Exercise: minimum direct gaps across crystals that contain aluminium

Using PySCF 2.15.1 with PBE, minimum direct gaps were computed for 6 crystals that contain aluminium, and these values make up the table below. All geometries come from an earlier relaxation with PBEsol. Only the mean atomic mass was obtained without calculation, simply from the formula.

\begin{tabular}{lrrr}
\hline
crystal & structure & minimum direct gap (eV) & mean atomic mass (u) \\
\hline
AlGa5P6 & P3m1 & 1.5 & 46.79 \\
Al5Sb3As2 & I-4m2 & 0.9 & 65.00 \\
Al2SbAs & P-4m2 & 0.8 & 62.66 \\
CsAlO2 & Fd-3m & 4.5 & 47.97 \\
Al4AsP3 & Cm & 1.8 & 34.47 \\
Y3AlIn4N8 & C222 & 0.9 & 54.06 \\
\hline
\end{tabular}

At the top of the range stands CsAlO2, with a minimum direct gap of 4.5 eV. At the bottom stands Al2SbAs, with 0.8 eV. If the rows are compared pairwise, the one with the higher mean atomic mass usually has the smaller minimum direct gap. Compare Al5Sb3As2 with Al2SbAs. With 65.00 u against 62.66 u, Al5Sb3As2 has the higher mean atomic mass, and still its minimum direct gap is larger: 0.9 eV against 0.8 eV.